**Computed values of maximum zone-centre phonon frequency without LO shift, transverse speed of sound and elastic constant C11 for crystals of two elements**

The table lists the maximum zone-centre phonon frequency without LO shift, transverse speed of sound and elastic constant C11 of 18 crystals of two elements, calculated with r2SCAN in the unnamed plane-wave code.

| crystal | max. phonon at Γ, no LO shift (cm⁻¹) | transverse speed of sound (km/s) | C11 (GPa) |
|---|---|---|---|
| TaW7 (P-4m2) | 259.0 | 2.7 | 600.79 |
| LaH2 (fluorite) | 961.3 | 2.7 | 94.13 |
| ZrRu (CsCl type) | 187.3 | 3.1 | 362.06 |
| Nb3Ir (Pm-3n) | 300.8 | 3.1 | 443.58 |
| GeC (P3m1) | 790.9 | 5.3 | 429.64 |
| SrHg (CsCl type) | 88.0 | 1.5 | 54.81 |
| NbZn2 (cubic Laves) | 329.6 | 3.4 | 295.02 |
| Sn4S5 (I4/m) | 204.7 | 2.1 | 89.51 |
| TiO2 (rutile) | 811.8 | 5.3 | 290.83 |
| YAs (rock salt) | 176.4 | 3.2 | 190.35 |
| TaNb (CsCl type) | 192.7 | 2.0 | 265.42 |
| LaAl2 (cubic Laves) | 313.5 | 3.2 | 147.26 |
| ZrC (rock salt) | 403.5 | 5.1 | 473.71 |
| Ga2Pt (antifluorite) | 166.7 | 1.5 | 154.01 |
| InAs (zinc blende) | 210.2 | 2.3 | 82.08 |
| PdTe2 (Pa-3) | 147.5 | 1.7 | 106.03 |
| ThN (rock salt) | 356.9 | 2.8 | 340.25 |
| FeCo (CsCl type) | 278.6 | 3.7 | 307.09 |

As a tendency, the transverse speed of sound is higher in those crystals whose maximum zone-centre phonon frequency without LO shift is higher. Compare LaH2 and FeCo: the first has the higher maximum zone-centre phonon frequency without LO shift, 961.3 cm⁻¹ against 278.6 cm⁻¹, but its transverse speed of sound is lower, 2.7 km/s against 3.7 km/s. The comparison of TaW7 with YAs gives one more exception. The maximum zone-centre phonon frequency without LO shift is higher for TaW7 (259.0 cm⁻¹) than for YAs (176.4 cm⁻¹), whereas TaW7's transverse speed of sound of 2.7 km/s is lower than the 3.2 km/s found for YAs.